Here are maximum zone-centre phonon frequency without LO shift, density and minimum optical phonon frequency for 11 crystals that contain silicon. All values come from PET-OMAD-S calculations run in UPET.

| crystal | max. phonon at Γ, no LO shift (cm⁻¹) | density (g/cm³) | min. optical phonon at Γ (cm⁻¹) |
|---|---|---|---|
| Hf3NbAlSi3 (Pm) | 430 | 9.163 | 98.5 |
| SiGePbN4 (I2_12_12_1) | 862 | 6.948 | 68.1 |
| Si3Pb3C2 (P3m1) | 554 | 6.582 | -297.3 |
| LaZn3Si2 (P6/mmm) | 310 | 6.177 | 67.9 |
| Ag2SiO3 (Cmcm) | 1064 | 5.689 | 22.6 |
| Ti2VMoSi4 (Pmmm) | 417 | 5.334 | -90.8 |
| Si5Ge3PbC3 (P3m1) | 759 | 5.014 | 39.4 |
| ZrSi3Ge2C2 (P3m1) | 795 | 4.805 | -80.5 |
| ZrSiGe2N4 (I-4) | 802 | 4.785 | -264.8 |
| ZrTi3Si4 (Pmm2) | 392 | 4.757 | 64.2 |
| LiSi2C4 (Amm2) | 1308 | 2.178 | -44.9 |

The maximum zone-centre phonon frequency without LO shift runs from 310 cm⁻¹ for LaZn3Si2 up to 1308 cm⁻¹ for LiSi2C4. Maximum zone-centre phonon frequency without LO shift and density look unrelated in this set, at least as far as we can tell from the table. If a frequency in this table is negative, read it as imaginary. An imaginary frequency means the structure, in this form, is not stable. Keep in mind that these calculations say nothing about whether every crystal here can actually be made. Some exist only on paper.